**Volume per atom, net spin moment per atom and formation energy of crystals of space group C2/m, calculated values**

The table lists the volume per atom, net spin moment per atom and formation energy of 8 crystals of space group C2/m, calculated with PBE+U in VASP 6.6.1.

```json
[
  {"crystal": "NaLiNi2F7", "volume per atom (Å³)": 12.30, "net moment per atom (μB)": 0.182, "formation energy (eV/atom)": -2.44},
  {"crystal": "CrFe2MoO8", "volume per atom (Å³)": 13.74, "net moment per atom (μB)": 0.667, "formation energy (eV/atom)": -1.81},
  {"crystal": "Gd2CoSi2", "volume per atom (Å³)": 19.48, "net moment per atom (μB)": 2.960, "formation energy (eV/atom)": -0.71},
  {"crystal": "Sr2Cd3Ni7O14", "volume per atom (Å³)": 12.25, "net moment per atom (μB)": 0.000, "formation energy (eV/atom)": -1.26},
  {"crystal": "K2LiMn3F12", "volume per atom (Å³)": 15.51, "net moment per atom (μB)": 0.222, "formation energy (eV/atom)": -2.93},
  {"crystal": "Na2CoS2O6", "volume per atom (Å³)": 12.42, "net moment per atom (μB)": 0.000, "formation energy (eV/atom)": -1.81},
  {"crystal": "KNiSO4", "volume per atom (Å³)": 15.19, "net moment per atom (μB)": 0.000, "formation energy (eV/atom)": -1.55},
  {"crystal": "RbKMnF5", "volume per atom (Å³)": 16.98, "net moment per atom (μB)": 0.500, "formation energy (eV/atom)": -2.97}
]
```

As a rule, though not without exception, the crystals with a larger net spin moment per atom also show a larger volume per atom. NaLiNi2F7 and KNiSO4 run against this tendency. The net spin moment per atom of NaLiNi2F7 is larger (0.182 μB against 0.000 μB), yet its volume per atom is smaller (12.30 Å³ against 15.19 Å³). A further exception concerns CrFe2MoO8 and K2LiMn3F12. CrFe2MoO8 has the larger net spin moment per atom (0.667 μB against 0.222 μB), yet its volume per atom (13.74 Å³) is smaller than that of K2LiMn3F12 (15.51 Å³).